For 10 crystals of two elements, the density and volume per atom given here come from PBEsol+D3(BJ) calculations run in VASP 6.6.1. Mean atomic masses are taken from the formulas, not from the calculations.

```
crystal,structure,density (g/cm³),volume per atom (Å³),mean atomic mass (u)
WS,CsCl type,13.92,12.9,108
WC,Cmmm,14.69,11.1,98
Sr2Rh,antifluorite,5.22,29.5,93
Al2Pt,antifluorite,8.29,16.6,83
WS2,P-6m2,10.08,13.6,83
ZrC,rock salt,6.88,12.5,52
Ti3Al,P-6m2,4.47,15.8,43
Al2Cu,I4/mcm,4.67,13.9,39
TiAl,WC type,4.00,15.5,37
CaCl2,rutile,2.27,27.0,37
```

Crystals with a higher mean atomic mass mostly have a higher density as well, though not without exception. The tendency does not hold for Sr2Rh and Al2Pt. With a higher mean atomic mass (93 u against 83 u), Sr2Rh still has a lower density (5.22 g/cm³ against 8.29 g/cm³). More room per atom makes Sr2Rh less dense than Al2Pt even though its atoms are heavier. The volumes per atom are 29.5 Å³ and 16.6 Å³, and density is the mean atomic mass divided by the volume per atom.